Calculated lattice parameter a, elastic constant C44, elastic constant C11 and Young's modulus for crystals of space group Fm-3m that contain carbon

We look at 7 crystals of space group Fm-3m that contain carbon in this table. The lattice parameter a, elastic constant C44, elastic constant C11 and Young's modulus were calculated with MACE-MPA-0, using MACE 0.3.16.

```
crystal    a (Å)  C44 (GPa)  C11 (GPa)  Young's modulus (GPa)
Ni8CN      7.412      66.42        361                    218
Nb6AlSnC2  8.547      49.25        282                    159
Co8CN      7.387      86.93        390                    270
AlFe6SnC2  7.629      97.62        374                    278
Zr6AlSnC2  9.075      67.49        213                    168
Mn8CN      7.519      82.21        326                    245
Mg2Sc6C    9.251      46.78         75                     72
```

- Mg2Sc6C has the largest lattice parameter a in the table, at 9.251 Å. Co8CN has the smallest lattice parameter a, at 7.387 Å.
- In most cases a higher elastic constant C11 goes with a smaller lattice parameter a.
- AlFe6SnC2 and Ni8CN break the pattern. AlFe6SnC2 has the higher elastic constant C11, at 374 GPa against 361 GPa. Its lattice parameter a, 7.629 Å, is larger than the 7.412 Å of Ni8CN.